## Results for copper-doped crystals: maximum atomic spin moment and substitution energy

Calculations with PBE, carried out in the unnamed plane-wave code, provide the maximum atomic spin moment and substitution energy of the 11 copper-doped crystals listed below.

\begin{tabular}{lrrrr}
\hline
crystal & crystal structure & defect & max. spin moment of an atom (μB) & substitution energy (eV) \\
\hline
Zn5CdO6 & P3m1 & Cu-doped, cell of 36 atoms & 0.57 & 2.529 \\
Mn3Ni3AsP2 & P-6 & Cu-doped, cell of 27 atoms & 2.48 & 1.126 \\
Mg2Zn5O7 & R3m & Cu-doped, cell of 42 atoms & 0.55 & 2.531 \\
FeNi & Cmmm & Cu-doped, cell of 36 atoms & 2.74 & 0.250 \\
FeCo3B2 & Fmm2 & Cu-doped, cell of 36 atoms & 2.15 & 0.685 \\
CdSO4 & Pmn2\_1 & Cu-doped, cell of 24 atoms & 0.62 & 2.395 \\
MgZnSe2 & P3m1 & Cu-doped, cell of 36 atoms & 0.30 & 1.793 \\
CoPdO2 & R-3m & Cu-doped, cell of 28 atoms & 0.66 & 1.697 \\
VFeB2 & Amm2 & Cu-doped, cell of 28 atoms & 1.60 & 1.535 \\
MgRh2O4 & spinel & Cu-doped, cell of 56 atoms & 0.19 & 4.084 \\
Zr2HfTiO8 & Pm & Cu-doped, cell of 48 atoms & 0.47 & 9.051 \\
\hline
\end{tabular}

The maximum atomic spin moment ranges from 0.19 μB for Cu-doped MgRh2O4 to 2.74 μB for Cu-doped FeNi. As a rule, though not without exceptions, the crystals with the larger maximum atomic spin moment are those with the lower substitution energy. The tendency is not followed by Cu-doped Zn5CdO6 and Cu-doped MgZnSe2. Here Cu-doped Zn5CdO6 has the larger maximum atomic spin moment, 0.57 μB compared with 0.30 μB, while its substitution energy of 2.529 eV is higher than the value of 1.793 eV for Cu-doped MgZnSe2. Separating the 3 crystals that contain iron from the rest gives mean maximum atomic spin moments of 2.16 μB and 0.73 μB, respectively.